Here we look at 15 point defects in crystals that contain germanium. The table shows their distance to the site's neighbours and change in volume per atom. We calculated these values with PBE, using CP2K.

<table>
<tr><th>crystal</th><th>crystal structure</th><th>defect</th><th>mean distance to neighbours (Å)</th><th>change in volume (%)</th></tr>
<tr><td>Si2GeSn</td><td>R3m</td><td>Sb-doped, cell of 28 atoms</td><td>2.644</td><td>-0.050</td></tr>
<tr><td>SiGe7</td><td>P3m1</td><td>In-doped, cell of 32 atoms</td><td>2.607</td><td>1.484</td></tr>
<tr><td>WSiGe</td><td>P4/mmm</td><td>25% Zn</td><td>2.701</td><td>1.223</td></tr>
<tr><td>Ge</td><td>diamond</td><td>3.12% N</td><td>2.158</td><td>-3.011</td></tr>
<tr><td>Mo4Si3Ge5</td><td>Pm</td><td>20% As</td><td>2.812</td><td>0.298</td></tr>
<tr><td>SiGe15</td><td>P3m1</td><td>6.67% Bi</td><td>2.806</td><td>5.725</td></tr>
<tr><td>Si3Ge2</td><td>R-3m</td><td>Bi-doped, cell of 30 atoms</td><td>2.705</td><td>2.392</td></tr>
<tr><td>Si2Ge</td><td>Cm</td><td>B-doped, cell of 24 atoms</td><td>2.127</td><td>-3.650</td></tr>
<tr><td>SiGe2Sn</td><td>P3m1</td><td>B-doped, cell of 36 atoms</td><td>2.228</td><td>-2.463</td></tr>
<tr><td>SiGe2</td><td>P3m1</td><td>6.25% As, +4.5% biaxial strain in the (0001) plane</td><td>2.548</td><td>-0.076</td></tr>
<tr><td>V3Ge</td><td>Pm-3n</td><td>25% As</td><td>2.651</td><td>-0.411</td></tr>
<tr><td>Ge3As4</td><td>I-43d</td><td>Al-doped, cell of 28 atoms</td><td>2.515</td><td>-1.172</td></tr>
<tr><td>SiGe4Sn3</td><td>P3m1</td><td>Sb-doped, cell of 32 atoms</td><td>2.788</td><td>2.104</td></tr>
<tr><td>Si5Ge3</td><td>P3m1</td><td>P-doped, −3% biaxial strain in the (0001) plane, cell of 32 atoms</td><td>2.374</td><td>-0.171</td></tr>
<tr><td>Ti3GeC2</td><td>P6_3/mmc</td><td>25% B</td><td>2.203</td><td>2.174</td></tr>
</table>

There is a tendency in the table. Crystals with a larger distance to the site's neighbours generally show a larger change in volume per atom. It holds for most crystals, but not necessarily for all. Not every crystal follows this trend. Compare V3Ge with 25% As with Ti3GeC2 with 25% B. V3Ge with 25% As has the larger distance to the site's neighbours of the two, 2.651 Å against 2.203 Å. Yet its change in volume per atom is smaller, -0.411 % against 2.174 %. The distance to the site's neighbours is largest for Mo4Si3Ge5 with 20% As. Its value is 2.812 Å. The distance to the site's neighbours is smallest for B-doped Si2Ge. Its value is 2.127 Å.